## Calculated minimum direct gap, ionisation energy and electron affinity for films with (110) faces

For 9 films with (110) faces, minimum direct gap, ionisation energy and electron affinity were calculated with optB88-vdW in CP2K, and the table gives the results. All calculations use structures relaxed with PBE.

```
crystal        crystal structure             film  minimum direct gap (eV)  ionisation energy (eV)  electron affinity (eV)
SiC(110)             zinc blende  9.3 Å, H-capped                      2.3                   5.354                    3.07
GeSn(110)            zinc blende  6.6 Å, H-capped                      1.0                   4.880                    4.02
ScN(110)               rock salt            9.6 Å                      0.8                   3.740                    3.20
NaS2(110)                  I-42d            6.9 Å                      2.0                   5.300                    3.37
In2Ge2O7(110)               C2/m           16.0 Å                      1.6                   7.712                    6.30
GaAs(110)            zinc blende           22.4 Å                      0.4                   5.010                    4.59
K3GaP2(110)                 C2/c            7.3 Å                      1.0                   3.582                    2.59
BaSrO2(110)               P4/mmm           13.6 Å                      1.9                   3.371                    1.45
Li3Sb(110)                 Fm-3m            9.3 Å                      0.9                   3.983                    3.04
```

At the ends of the ionisation energy range stand BaSrO2(110), with 3.371 eV, and In2Ge2O7(110), with 7.712 eV. Broadly, ionisation energy rises with electron affinity. GeSn(110) and SiC(110) go against this tendency. The electron affinity of GeSn(110) is 4.02 eV and that of SiC(110) is 3.07 eV, but the ionisation energy of GeSn(110), 4.880 eV, is lower than that of SiC(110), 5.354 eV.